### Transverse speed of sound, density of states near the Fermi level and elastic constant C44 of crystals that contain germanium

Each row of the table is one of 10 crystals that contain germanium. The columns give the transverse speed of sound, density of states near the Fermi level and elastic constant C44. These are results of GFN1-xTB calculations in tblite 0.8.0.

\begin{tabular}{lrrrr}
\hline
crystal & structure & transverse speed of sound (km/s) & DOS within 0.2 eV of the Fermi level (states/eV per atom) & C44 (GPa) \\
\hline
NbSi3Ge3C & R3m & 1.8 & 1.63 & 26.3 \\
TaSi3Ge4 & P-43m & 1.9 & 0.72 & 23.4 \\
TaSi3Ge3C & P3m1 & 2.6 & 0.41 & 26.5 \\
Si3Ge3SnC & P3m1 & 2.8 & 0.15 & 27.6 \\
Ge3C & R3m & 2.4 & 0.12 & 38.0 \\
Si3Ge3PbC & P3m1 & 2.7 & 0.11 & 27.4 \\
Si2Ge3C & P3m1 & 2.5 & 0.10 & 34.0 \\
Si4Ge5Sn & R3m & 2.8 & 0.07 & 29.0 \\
Si4Ge2PbC3 & I-4m2 & 3.6 & 0.07 & 79.7 \\
Ge7Sn & P-43m & 2.4 & 0.04 & 35.3 \\
\hline
\end{tabular}

Crystals with a higher elastic constant C44 mostly have a lower density of states near the Fermi level. The tendency does not hold for Ge3C and Si4Ge5Sn. The elastic constant C44 of Ge3C is 38.0 GPa, that of Si4Ge5Sn is 29.0 GPa. The density of states near the Fermi level of Ge3C is 0.12 states/eV per atom, that of Si4Ge5Sn is 0.07 states/eV per atom, so it is higher for Ge3C. Si4Ge2PbC3 has the highest elastic constant C44, with 79.7 GPa. TaSi3Ge4 has the lowest, with 23.4 GPa.

These calculations do not settle whether each crystal can be made. Several may exist only on paper.